### Single layers: calculated maximum atomic spin moment and density of states near the Fermi level

In a series of SIESTA calculations with LDA, the maximum atomic spin moment and density of states near the Fermi level were determined for 8 single layers, and the table summarizes the outcome.

```json
[
  {"crystal": "MnPSe3", "max. spin moment of an atom (μB)": 1.8, "DOS within 0.2 eV of the Fermi level (states/eV per atom)": 0.713},
  {"crystal": "HfVS4", "max. spin moment of an atom (μB)": 0.6, "DOS within 0.2 eV of the Fermi level (states/eV per atom)": 0.576},
  {"crystal": "IrMoS4", "max. spin moment of an atom (μB)": 0.0, "DOS within 0.2 eV of the Fermi level (states/eV per atom)": 0.691},
  {"crystal": "HfVTe4", "max. spin moment of an atom (μB)": 1.5, "DOS within 0.2 eV of the Fermi level (states/eV per atom)": 0.566},
  {"crystal": "MnCoTeSe", "max. spin moment of an atom (μB)": 1.4, "DOS within 0.2 eV of the Fermi level (states/eV per atom)": 0.925},
  {"crystal": "HfVSe4", "max. spin moment of an atom (μB)": 1.2, "DOS within 0.2 eV of the Fermi level (states/eV per atom)": 0.504},
  {"crystal": "CrPI", "max. spin moment of an atom (μB)": 2.3, "DOS within 0.2 eV of the Fermi level (states/eV per atom)": 0.666},
  {"crystal": "YMoSe3", "max. spin moment of an atom (μB)": 0.9, "DOS within 0.2 eV of the Fermi level (states/eV per atom)": 0.593}
]
```

Of all the crystals listed, CrPI shows the largest maximum atomic spin moment (2.3 μB) and IrMoS4 the smallest (0.0 μB). Across this table, the density of states near the Fermi level and the maximum atomic spin moment show no clear relation to each other.